Below are 11 crystals that contain antimony. For each one, the table gives minimum optical phonon frequency, density, mean nearest-neighbour distance and maximum zone-centre phonon frequency without LO shift. The values come from MACE-MPA-0 calculations in MACE.

| crystal | min. optical phonon at Γ (cm⁻¹) | density (g/cm³) | mean nearest-neighbour distance (Å) | max. phonon at Γ, no LO shift (cm⁻¹) |
|---|---|---|---|---|
| NbPb2SbO6 (Amm2) | -44 | 6.1 | 2.01 | 773.53 |
| CuSbTe2O8 (Pm) | -78 | 4.6 | 1.93 | 737.96 |
| AlB2Sb2P (P3m1) | 11 | 4.8 | 2.30 | 589.30 |
| AlGa7Sb2N6 (Pm) | 50 | 5.6 | 2.02 | 573.08 |
| GaB3SbAs3 (Pmm2) | 80 | 5.4 | 2.19 | 468.76 |
| GaInSbP (Pmm2) | 62 | 5.0 | 2.55 | 294.84 |
| Al3GaIn2Sb6 (Cm) | 39 | 4.8 | 2.71 | 289.10 |
| InCo2Sb (C2/m) | 68 | 8.8 | 2.56 | 225.63 |
| Ta3Sb2 (R-3m) | 32 | 12.7 | 2.85 | 167.75 |
| InSbTe4 (Cmmm) | -49 | 5.6 | 2.96 | 136.46 |
| GdAuSb2 (P4/nmm) | 47 | 10.0 | 3.04 | 128.22 |

Compare mean nearest-neighbour distance and maximum zone-centre phonon frequency without LO shift. In most cases, the crystal with the larger mean nearest-neighbour distance has the lower maximum zone-centre phonon frequency without LO shift. NbPb2SbO6 and CuSbTe2O8 are one exception. The mean nearest-neighbour distance of NbPb2SbO6 is larger (2.01 Å against 1.93 Å). But its maximum zone-centre phonon frequency without LO shift is higher (773.53 cm⁻¹ against 737.96 cm⁻¹). The mean nearest-neighbour distance ranges from 1.93 Å for CuSbTe2O8 to 3.04 Å for GdAuSb2. Read the negative entries in this table as imaginary frequencies. An imaginary frequency means that the structure is not stable in this form.